Every value in the table below is a calculated one: VASP was used with vdW-DF-cx to obtain the density, band gap and mean nearest-neighbour distance of 15 crystals that contain gallium. A word of caution: calculations like these say nothing about whether every crystal here can be made, and some of them are known only on paper.

```
crystal              density (g/cm³)  band gap (eV)  mean nearest-neighbour distance (Å)
GaAlN2 (P3m1)                    4.7           2.85                               1.9118
ScGaN2 (P3m1)                    4.6           2.14                               1.9877
GaInN2 (P3m1)                    6.5           0.28                               1.9970
YGaN2 (P3m1)                     5.3           0.89                               2.0242
Mn2GaNiN (P4/mmm)                7.9           0.00                               2.0258
VGaPb2O6 (P4/mmm)                9.0           0.00                               2.0474
Ga2PN (P-3m1)                    5.9           0.00                               2.2867
AlGaInP3 (P3m1)                  3.8           1.07                               2.3922
AlGaTlP3 (P3m1)                  4.8           0.47                               2.3995
GaInS2 (P6_3mc)                  4.4           1.06                               2.4376
Ga4TeSe2S (P3m1)                 5.0           0.54                               2.4609
AlGa2InSe4 (P3m1)                4.8           0.88                               2.5118
AlGaInSb2P (C222_1)              4.9           0.16                               2.5625
GaInSe2 (P6_3mc)                 5.3           0.43                               2.5657
AlGa2InTe4 (P3m1)                5.2           0.27                               2.6356
```

As a rule, though not without exceptions, the crystals whose density is higher have a smaller band gap. One exception is worth pointing out: YGaN2 has a higher density than AlGaInSb2P (5.3 g/cm³ against 4.9 g/cm³), but its band gap is larger, 0.89 eV compared with 0.16 eV. The 6 crystals that contain aluminium have a mean density of 4.7 g/cm³, while the rest average 6.0 g/cm³. At one end of the range is VGaPb2O6, whose density is highest in the table at 9.0 g/cm³, and at the other end is AlGaInP3, whose density is lowest, at 3.8 g/cm³.